**Computed band gaps for crystals of space group Cm**

Using VASP 6.6.1 with LDA, the band gaps were calculated for 9 crystals of space group Cm, and the results are collected below. The structures used here are those obtained from an earlier relaxation with r2SCAN. The mean atomic mass requires no calculation beyond the formula and is given for reference.

```
crystal      band gap (eV)  mean atomic mass (u)
BaSrBi2O6             0.25                    74
Si4GeSn7C4            0.00                    66
Al2In4SbAs5           0.00                    84
W4MoC5                0.00                    89
BaSrP2O6              0.62                    38
Ta4WMoC2N4            0.00                    90
WSnO5                 2.00                    55
BaSrSb2O6             0.85                    56
BaSrAs2O6             1.27                    47
```

Crystals with a higher mean atomic mass tend to have a smaller band gap. The tendency does not hold for WSnO5 and BaSrP2O6. Although WSnO5 has a higher mean atomic mass (55 u, against 38 u for BaSrP2O6), its band gap of 2.00 eV is larger than the 0.62 eV of BaSrP2O6. In the series BaSrP2O6 0.62 eV, BaSrAs2O6 1.27 eV, BaSrSb2O6 0.85 eV, BaSrBi2O6 0.25 eV, where one element moves down its group, the band gap does not change in one direction throughout.